Crystals of space group P2_1/c: formation energy, band gap and density

We calculate the formation energy, band gap and density of 18 crystals of space group P2_1/c with rVV10, using the unnamed plane-wave code, and collect the results in the table below.

| crystal | formation energy (eV/atom) | band gap (eV) | density (g/cm³) |
|---|---|---|---|
| MoO3 | -2.1120 | 1.7 | 4.48 |
| ZrSe2 | -1.2269 | 0.4 | 5.67 |
| C5F4 | -0.8316 | 2.9 | 2.09 |
| PbHCl2 | -0.6628 | 0.6 | 4.42 |
| GeSnS3 | -0.5220 | 1.2 | 3.79 |
| Ge2SeS | -0.3448 | 1.1 | 4.49 |
| HCCl2 | -0.3447 | 4.8 | 2.06 |
| ZnH10C10Br4N2 | -0.3181 | 1.7 | 2.45 |
| H3CBr | -0.2684 | 4.0 | 2.37 |
| CaH6C2 | -0.2547 | 3.1 | 1.41 |
| H3CI | -0.2182 | 3.1 | 3.00 |
| H3C4O | -0.2014 | 2.6 | 1.41 |
| H4C5 | -0.1016 | 2.9 | 1.28 |
| GeSnTe3 | -0.0983 | 0.2 | 5.50 |
| TeH4CN2 | -0.0871 | 2.8 | 2.46 |
| CdH6C2 | -0.0530 | 3.5 | 2.55 |
| H3SeC4 | 0.0768 | 2.2 | 2.25 |
| ZnGe2H6 | 0.1557 | 2.3 | 2.92 |

Of all crystals in the table, ZrSe2 has the highest density (5.67 g/cm³) and H4C5 the lowest (1.28 g/cm³). Crystals with a larger band gap mostly have a lower density.

One departure is seen for H3CI, whose band gap of 3.1 eV is larger than the 2.2 eV of H3SeC4, while its density of 3.00 g/cm³ is higher than the 2.25 g/cm³ of H3SeC4. We see the same break for CdH6C2 compared with H3C4O. The band gap of CdH6C2 is larger, at 3.5 eV against 2.6 eV for H3C4O, while its density is higher, at 2.55 g/cm³ against 1.41 g/cm³.